**Summary of calculated band gaps in crystals of space group P3m1**

We calculated the band gaps of 8 crystals of space group P3m1 with PBE, using SIESTA 5.4.2, and collect the results here. The crystal structures were relaxed beforehand with r2SCAN. The mean atomic mass is not a result of the calculations. It follows directly from the formula.

```
crystal   band gap (eV)  mean atomic mass (u)
ScAl2BN4          2.408                  20.7
ScGa2BN4          2.130                  31.4
ScIn2BN4          0.778                  42.7
HfTiVN3           0.000                  53.2
Si3Ge5            0.248                  55.9
RuWCN             0.000                  77.7
Hf3Nb3C4          0.000                  86.2
Ru3Mo             0.000                  99.8
```

In general, crystals with a larger band gap have a lower mean atomic mass, although the relation is only approximate. The trend does not hold for Si3Ge5 and HfTiVN3. With 0.248 eV against 0.000 eV, Si3Ge5 has the larger band gap, and still its mean atomic mass, at 55.9 u, is higher than that of HfTiVN3, at 53.2 u. Along ScAl2BN4 2.408 eV, ScGa2BN4 2.130 eV, ScIn2BN4 0.778 eV, where one element moves down its group and the rest stays the same, the band gap goes down at every step.